### Sheets that contain nickel compared by layer spacing, mean nearest-neighbour distance and density of states near the Fermi level

For 9 sheets that contain nickel, the table gives layer spacing, mean nearest-neighbour distance and density of states near the Fermi level. The values come from rev-vdW-DF2 calculations that I run in VASP 6.6.1.

| crystal | form | layer spacing (Å) | mean nearest-neighbour distance (Å) | DOS within 0.2 eV of the Fermi level (states/eV per atom) |
|---|---|---|---|---|
| Ni2SeS | 5 layers | 4.864 | 2.239 | 1.20 |
| CoNiAsI | 4 layers | 6.573 | 2.334 | 0.88 |
| TiCdNiTe4 | 2 layers | 13.868 | 2.744 | 0.78 |
| NiSb2Te4 | 2 layers | 13.407 | 2.858 | 0.67 |
| MnNiSe2 | 2 layers | 6.244 | 2.361 | 0.53 |
| Ni2SbTe2 | 3 layers | 7.875 | 2.579 | 0.52 |
| MnNiTe2 | 3 layers | 6.892 | 2.560 | 0.49 |
| NiSO | turned 180°, O over Ni | 4.631 | 2.047 | 0.41 |
| Ni2P2Te3S3 | 2 layers | 6.358 | 2.244 | 0.41 |

I see no clear relation between the layer spacing and the density of states near the Fermi level in this table.